## Computed elastic constant C12, Debye temperature and formation energy for crystals that contain tantalum

The table below gives the elastic constant C12, Debye temperature and formation energy of 9 crystals that contain tantalum. All values were obtained from PBEsol calculations carried out in VASP.

| crystal | structure | C12 (GPa) | elastic Debye temperature (K) | formation energy (eV/atom) |
|---|---|---|---|---|
| TaV2W | Heusler | 175 | 293.2 | -0.023 |
| TaS4 | P4/mcc | 35 | 393.8 | -0.654 |
| K2TaSbO6 | Fm-3m | 73 | 629.5 | -2.222 |
| Ta2Ag3 | I4/mmm | 119 | 249.8 | 0.275 |
| TaVMoP3 | P3m1 | 109 | 553.0 | -0.881 |
| TiTaW2 | F-43m | 181 | 304.5 | -0.045 |
| Ta2Cu | P4/mmm | 145 | 255.5 | 0.693 |
| TaNb2Ru2W | P4mm | 239 | 334.1 | -0.200 |
| TaVC2 | P-3m1 | 125 | 636.8 | -0.243 |

The highest Debye temperature in the table is that of TaVC2 (636.8 K), and the lowest is that of Ta2Ag3 (249.8 K). Crystals with a higher Debye temperature generally have a lower formation energy.

TaVC2 and TaVMoP3 depart from this pattern: with 636.8 K against 553.0 K, TaVC2 has the higher Debye temperature, yet its formation energy of -0.243 eV/atom is higher than the -0.881 eV/atom found for TaVMoP3. The Debye temperature of K2TaSbO6 (629.5 K) is close to that of TaVC2 (636.8 K), whereas their formation energies differ appreciably (-2.222 eV/atom and -0.243 eV/atom). Averaged over the 3 crystals that contain tungsten, the Debye temperature is 310.6 K. For the other crystals the mean is 453.1 K.